Crystals that contain scandium: mean nearest-neighbour distance and formation energy

This page collects 13 crystals that contain scandium together with their mean nearest-neighbour distance and formation energy, which we calculated with r2SCAN using VASP.

| crystal | mean nearest-neighbour distance (Å) | formation energy (eV/atom) |
|---|---|---|
| ScInSiGeO7 (C2) | 1.758 | -2.6619 |
| ScNbO4 (P2/c) | 1.944 | -3.4116 |
| Sc2CdO4 (I-4) | 2.018 | -2.8224 |
| KScZr2O6 (Pmm2) | 2.099 | -3.3431 |
| Sc2Zr2O7 (Fd-3m) | 2.107 | -3.5932 |
| ScPb2BiO6 (Amm2) | 2.128 | -1.7768 |
| Sc2CdO4 (spinel) | 2.136 | -3.1395 |
| YSc2AlN4 (Cm) | 2.141 | -1.8303 |
| LaSc6GaN8 (C2/m) | 2.161 | -1.7460 |
| LaScB2Te6 (R-3) | 2.350 | -0.5485 |
| Sc2AlP3 (P-6m2) | 2.624 | -1.0941 |
| Sc6VTe2 (P-62m) | 2.860 | -0.6227 |
| Sc6GaTe2 (P-62m) | 2.881 | -0.8203 |

There is a general tendency for the mean nearest-neighbour distance to be larger in crystals whose formation energy is higher, with some exceptions. The tendency does not hold for ScInSiGeO7 and Sc2Zr2O7. Although the formation energy of ScInSiGeO7 is higher (-2.6619 eV/atom against -3.5932 eV/atom), its mean nearest-neighbour distance is smaller than that of Sc2Zr2O7 (1.758 Å against 2.107 Å).